**Crystals that contain sulfur: calculated effective electron mass and minimum direct gap**

The following table gives calculated values of effective electron mass and minimum direct gap for 16 crystals that contain sulfur. The calculations were carried out in VASP at the SCAN level. The crystal structures were taken from an earlier relaxation with r2SCAN. Unlike the other columns, the mean atomic mass was not calculated but derived from the formula of each crystal.

| crystal | mean atomic mass (u) | electron mass (mₑ) | minimum direct gap (eV) |
|---|---|---|---|
| NaLiH2S2 (Pm) | 16 | 0.51 | 3.807 |
| MgSO4 (Cmcm) | 20 | 0.49 | 6.636 |
| NaCuH2S2 (Pm) | 25 | 0.35 | 1.910 |
| NaAgH2S2 (Pm) | 33 | 0.30 | 2.022 |
| Mg3SeS2 (Cm) | 36 | 0.26 | 3.658 |
| Mg4TeS3 (Pm) | 40 | 0.26 | 2.669 |
| LiInS2 (I-42d) | 46 | 0.32 | 2.674 |
| NaAuH2S2 (Pm) | 48 | 0.26 | 1.342 |
| Nb2S5 (Pbam) | 49 | 0.47 | 0.640 |
| AlGaCu2Se2S2 (C2) | 56 | 0.17 | 1.268 |
| Mg2PbS3 (P-3m1) | 59 | 0.42 | 2.422 |
| TiSn3Se4S4 (Cm) | 71 | 0.49 | 0.423 |
| Zn2Cd3HgS6 (Cm) | 72 | 0.14 | 1.258 |
| Cd5TeSeS3 (Imm2) | 86 | 0.11 | 0.817 |
| Cd2PbS3 (P-3m1) | 88 | 0.23 | 1.657 |
| CdPbTeS (R3m) | 120 | 0.19 | 1.126 |

A general tendency emerges from the data, in that a lower mean atomic mass is usually found in crystals with a larger minimum direct gap. Not all crystals follow the trend, as Cd2PbS3 and Nb2S5 show. The minimum direct gap is larger for Cd2PbS3 (1.657 eV versus 0.640 eV), but the mean atomic mass of Cd2PbS3, 88 u, is higher than that of Nb2S5, 49 u.